For 9 crystals of three elements, the table gives band gaps as calculated with HSE06 in Quantum ESPRESSO. All structures come from an earlier relaxation with PBEsol, a different method. Unlike the other columns, the mean atomic mass comes from the formula, not from the calculations.

| crystal | structure | mean atomic mass (u) | band gap (eV) |
|---|---|---|---|
| KClO3 | P2_1/m | 24.5 | 7.2 |
| Cs3RbCl4 | Pm-3m | 78.2 | 6.1 |
| MgVO3 | Cmcm | 24.6 | 3.8 |
| KNbO3 | Amm2 | 36.0 | 3.3 |
| K2PdBr4 | P4/mmm | 72.0 | 2.5 |
| RbLiS2 | P3m1 | 39.1 | 2.5 |
| NbCuO3 | C2/m | 40.9 | 2.3 |
| BeHgS2 | P-4m2 | 68.4 | 2.1 |
| ZrSiC2 | P6_3mc | 35.8 | 1.5 |

Looking at the band gap alone, the range runs from 1.5 eV for ZrSiC2 to 7.2 eV for KClO3. Here, knowing the mean atomic mass of a crystal says little about its band gap.